Computed maximum gap near the Fermi level and maximum atomic spin moment for point defects in crystals that contain oxygen

The maximum gap near the Fermi level and maximum atomic spin moment shown here for 7 point defects in crystals that contain oxygen come from PBE0@PBE calculations run in GPAW. The crystal structures were relaxed with PBEsol before these calculations.

<table>
<tr><th>crystal</th><th>crystal structure</th><th>defect</th><th>max. gap near the Fermi level (eV)</th><th>max. spin moment of an atom (μB)</th></tr>
<tr><td>AlPO4</td><td>I-4</td><td>Pb-doped, −1% biaxial strain in the (001) plane, cell of 48 atoms</td><td>4.286</td><td>0.196</td></tr>
<tr><td>Al2O3</td><td>R-3c</td><td>N-doped, cell of 40 atoms</td><td>4.335</td><td>0.267</td></tr>
<tr><td>SiO2</td><td>P1</td><td>6.25% N</td><td>3.625</td><td>0.278</td></tr>
<tr><td>SrBi2O6</td><td>P-31m</td><td>N-doped, cell of 27 atoms</td><td>2.943</td><td>0.330</td></tr>
<tr><td>GeO2</td><td>I4_1/amd</td><td>P-doped, cell of 30 atoms</td><td>2.814</td><td>0.338</td></tr>
<tr><td>ZrHfO4</td><td>P-4m2</td><td>Hf vacancy, cell of 23 atoms</td><td>3.201</td><td>0.409</td></tr>
<tr><td>ZrO2</td><td>Pnma</td><td>Zr vacancy, cell of 23 atoms</td><td>3.062</td><td>0.513</td></tr>
</table>

There is a general tendency here: the maximum atomic spin moment is mostly smaller where the maximum gap near the Fermi level is larger. The Hf vacancy in ZrHfO4 and N-doped SrBi2O6 go against the trend. With 3.201 eV against 2.943 eV, the Hf vacancy in ZrHfO4 has the larger maximum gap near the Fermi level, yet its maximum atomic spin moment of 0.409 μB is larger than the 0.330 μB of N-doped SrBi2O6. The same happens with the Zr vacancy in ZrO2 and P-doped GeO2: the Zr vacancy in ZrO2 has the larger maximum gap near the Fermi level, 3.062 eV versus 2.814 eV, while its maximum atomic spin moment is larger, 0.513 μB versus 0.338 μB. At 0.513 μB, the maximum atomic spin moment of the Zr vacancy in ZrO2 is the largest maximum atomic spin moment here. The smallest maximum atomic spin moment is that of Pb-doped AlPO4, at 0.196 μB.